# Table of density, mean nearest-neighbour distance and maximum atomic spin moment for crystals of space group R-3m that contain cobalt

Calculated values of the density, mean nearest-neighbour distance and maximum atomic spin moment follow for 10 crystals of space group R-3m that contain cobalt. The method is PBEsol, and the program is GPAW.

```json
[
  {"crystal": "CoNiO2", "density (g/cm³)": 7.0, "mean nearest-neighbour distance (Å)": 2.0617, "max. spin moment of an atom (μB)": 2.3},
  {"crystal": "InCo3BiS2", "density (g/cm³)": 8.6, "mean nearest-neighbour distance (Å)": 2.3056, "max. spin moment of an atom (μB)": 0.3},
  {"crystal": "Co3Pb2S2", "density (g/cm³)": 9.7, "mean nearest-neighbour distance (Å)": 2.3131, "max. spin moment of an atom (μB)": 0.3},
  {"crystal": "Al2CoCu3", "density (g/cm³)": 5.8, "mean nearest-neighbour distance (Å)": 2.3622, "max. spin moment of an atom (μB)": 0.8},
  {"crystal": "CoNiMo2Si2", "density (g/cm³)": 7.1, "mean nearest-neighbour distance (Å)": 2.3746, "max. spin moment of an atom (μB)": 1.0},
  {"crystal": "Ga2Fe4Co", "density (g/cm³)": 8.6, "mean nearest-neighbour distance (Å)": 2.4112, "max. spin moment of an atom (μB)": 2.2},
  {"crystal": "YCo3", "density (g/cm³)": 7.9, "mean nearest-neighbour distance (Å)": 2.5120, "max. spin moment of an atom (μB)": 1.4},
  {"crystal": "CoPd", "density (g/cm³)": 10.7, "mean nearest-neighbour distance (Å)": 2.6111, "max. spin moment of an atom (μB)": 1.9},
  {"crystal": "CoMo", "density (g/cm³)": 10.0, "mean nearest-neighbour distance (Å)": 2.6172, "max. spin moment of an atom (μB)": 0.4},
  {"crystal": "CoPt", "density (g/cm³)": 16.1, "mean nearest-neighbour distance (Å)": 2.6261, "max. spin moment of an atom (μB)": 1.9}
]
```

In the table, CoPt has the largest mean nearest-neighbour distance, at 2.6261 Å, and CoNiO2 has the smallest mean nearest-neighbour distance, at 2.0617 Å. A higher density generally goes with a larger mean nearest-neighbour distance. Co3Pb2S2 and YCo3 run against this tendency. Co3Pb2S2 has the higher density, 9.7 g/cm³ against 7.9 g/cm³, but its mean nearest-neighbour distance, 2.3131 Å, is smaller than the 2.5120 Å of YCo3.